For 8 crystals that contain lithium, the minimum optical phonon frequency and volume per atom were calculated with MACE-MPA-0 using MACE, and the results are given below.

| crystal | structure | min. optical phonon at Γ (cm⁻¹) | volume per atom (Å³) |
|---|---|---|---|
| LiAgO | P4/mmm | 156 | 12.34 |
| Li2VOsO6 | R3 | 128 | 10.00 |
| LiIn | Fd-3m | 128 | 20.32 |
| Li4Mn4As3P | Amm2 | 101 | 14.64 |
| Sr2Li2Mg2O5 | P-3m1 | 94 | 12.11 |
| CaLiCu4 | Cmmm | 87 | 16.12 |
| Li2Nb2PbO7 | I4/mmm | -143 | 12.46 |
| LiCuRu2O6 | R32 | -190 | 10.22 |

The volume per atom of LiIn, 20.32 Å³, is the largest value in the table, and that of Li2VOsO6, 10.00 Å³, is the smallest. In this table, the minimum optical phonon frequency and the volume per atom show no clear relation. The 5 crystals that contain oxygen have a mean volume per atom of 11.43 Å³, while the others have one of 17.03 Å³. Imaginary phonon frequencies are given as negative values in the table. Their presence indicates that this form of the structure is not stable.